Listed here are 11 point defects in crystals that contain tin together with their substitution energy, maximum atomic spin moment and change in volume per atom. The calculations used r2SCAN+D3(BJ) as implemented in the unnamed code.

| crystal | crystal structure | defect | substitution energy (eV) | max. spin moment of an atom (μB) | change in volume (%) |
|---|---|---|---|---|---|
| Pt2Sn3S10 | C2/m | As-doped, cell of 45 atoms | 2.25 | 0.33 | −0.608 |
| Mg2SiSnO6 | R3 | Al-doped, cell of 40 atoms | 1.86 | 0.06 | 1.280 |
| HfSnS4 | P-3m1 | V-doped, cell of 24 atoms | −0.57 | 1.07 | −2.702 |
| Sn4Se7S | P3m1 | Sb-doped, cell of 36 atoms | 1.92 | 0.20 | −0.499 |
| ZrSnS4 | P-3m1 | V-doped, cell of 24 atoms | 3.08 | 1.12 | −2.647 |
| Cu2ZnSnSe4 | I-42m | Re-doped, cell of 40 atoms | 2.28 | 0.60 | −1.442 |
| SnS2 | Fd-3m | Ru-doped, cell of 24 atoms | 0.86 | 1.26 | −1.542 |
| SnSeS | P2/m | P-doped, cell of 24 atoms | 2.05 | 0.37 | −1.659 |
| CdSn2O3 | C2/m | N-doped, cell of 36 atoms | 3.64 | 0.12 | 1.227 |
| Si3SnO8 | Immm | Bi-doped, cell of 48 atoms | 5.13 | 0.15 | 1.999 |
| MgSnO2 | Pm | In-doped, cell of 24 atoms | 3.55 | 0.08 | 0.799 |

Of all entries, Ru-doped SnS2 has the largest maximum atomic spin moment (1.26 μB) and Al-doped Mg2SiSnO6 the smallest (0.06 μB). Crystals with a larger maximum atomic spin moment mostly have a smaller change in volume per atom. Compare Ru-doped SnS2 with V-doped HfSnS4. Ru-doped SnS2 has the larger maximum atomic spin moment, 1.26 μB against 1.07 μB, and still its change in volume per atom of −1.542 % is larger than the −2.702 % of V-doped HfSnS4.

Defect energies here are for neutral defects, with atoms exchanged with the pure elements.